### Table of minimum direct gaps for crystals that contain silicon

We calculate the minimum direct gaps of 12 crystals that contain silicon with PBE, using SIESTA, and collect the results in the table below. The crystal structures were relaxed with r2SCAN before these calculations. The column with the mean atomic mass follows from the formula and does not depend on the calculations. Keep in mind that the calculations say nothing about whether each crystal can actually be made, and some exist only on paper.

| crystal | mean atomic mass (u) | minimum direct gap (eV) |
|---|---|---|
| Rb2SiI5Br (I4mm) | 101.5 | 0.2 |
| LaTaSiGeO8 (I-4m2) | 45.7 | 3.2 |
| SiGe11 (Cm) | 68.9 | 0.2 |
| Si5PbN8 (R-3m) | 32.8 | 1.1 |
| Si2GeC5 (Cm) | 23.6 | 1.8 |
| HfSiO4 (P2) | 45.1 | 4.9 |
| La2Ag2Si3O10 (I4/mmm) | 43.4 | 1.5 |
| Si2SnPbO8 (Imm2) | 42.5 | 1.2 |
| SiC (P6_3mc) | 20.0 | 3.4 |
| SnSiO4 (Pnc2) | 35.1 | 2.5 |
| HfSiO4 (Cmmm) | 45.1 | 1.8 |
| Hf2Si2SO7 (Cm) | 46.4 | 3.7 |

The minimum direct gap and the mean atomic mass show no clear relation in this table. The mean minimum direct gap is 3.5 eV for the 3 crystals that contain hafnium and 1.7 eV for the rest.